Table: minimum optical phonon frequency, maximum zone-centre phonon frequency without LO shift and volume per atom of crystals that contain gold

The table lists minimum optical phonon frequency, maximum zone-centre phonon frequency without LO shift and volume per atom for 10 crystals that contain gold, calculated with MACE-MPA-0 in MACE 0.3.16.

```
crystal,min. optical phonon at Γ (cm⁻¹),"max. phonon at Γ, no LO shift (cm⁻¹)",volume per atom (Å³)
Ca2AlAuO4 (P4/mmm),-182,686.95,13.04
Mn2Ni3Au3 (P-4m2),71,227.70,14.45
InAuO2 (P6_3/mmc),44,561.28,15.57
MgInAu2Sn (P-6m2),30,192.23,23.42
InAuO (Cmme),-49,543.03,21.56
AlAuO2 (P3m1),-35,796.96,13.62
AlGaAu (P4mm),57,297.11,18.71
InCu3Au3Sn5 (P3m1),29,208.00,21.59
ScFeAu2O4 (P-3m1),52,616.83,13.62
Fe2CuAuP2 (P-4m2),-101,306.10,13.93
```

- Of all entries, MgInAu2Sn has the largest volume per atom at 23.42 Å³, while Ca2AlAuO4 has the smallest at 13.04 Å³.
- In most cases a higher maximum zone-centre phonon frequency without LO shift comes with a smaller volume per atom.
- Not every pair follows this. For InAuO the maximum zone-centre phonon frequency without LO shift is 543.03 cm⁻¹, for Mn2Ni3Au3 it is 227.70 cm⁻¹, yet the volume per atom of InAuO, at 21.56 Å³, is larger than the 14.45 Å³ of Mn2Ni3Au3.
- Mean volume per atom: 20.54 Å³ for the 4 crystals that contain indium, 14.56 Å³ for the rest.

Where the table gives a negative frequency, the mode is imaginary. This form of the structure is thus not stable. Caveat: the calculations say nothing on whether all these crystals can be made, and some are paper crystals only.